Calculated effective electron mass, band gap and effective hole mass of crystals of space group Amm2 that contain oxygen

For 8 crystals of space group Amm2 that contain oxygen, the effective electron mass, band gap and effective hole mass given here were calculated with mBJ, using VASP 6.6.1. The crystal structures had been relaxed with r2SCAN before these calculations.

| crystal | electron mass (mₑ) | band gap (eV) | hole mass (mₑ) |
|---|---|---|---|
| ZrHfAl4O10 | 4.6 | 5.9 | 1.415 |
| KScZr2O6 | 1.7 | 4.4 | 2.165 |
| Sr3ZrHfTiO9 | 1.1 | 3.6 | 1.637 |
| SrTi3Pb2O9 | 1.0 | 2.6 | 0.854 |
| CaHf2SnO6 | 1.0 | 3.9 | 0.896 |
| NbPb2BiO6 | 0.8 | 2.5 | 0.730 |
| SrCaHf2O6 | 0.7 | 5.3 | 1.570 |
| Sr2TiPbO6 | 0.5 | 1.6 | 0.696 |

The effective hole mass and the band gap tend to rise together: a larger effective hole mass usually comes with a larger band gap. For KScZr2O6 (effective hole mass 2.165 mₑ, band gap 4.4 eV) and ZrHfAl4O10 (effective hole mass 1.415 mₑ, band gap 5.9 eV), the tendency fails: the larger effective hole mass belongs to KScZr2O6, yet its band gap is smaller.

The 3 crystals that contain lead have a mean band gap of 2.2 eV, and the others one of 4.6 eV. The band gap is largest for ZrHfAl4O10 and smallest for Sr2TiPbO6, with values of 5.9 eV and 1.6 eV.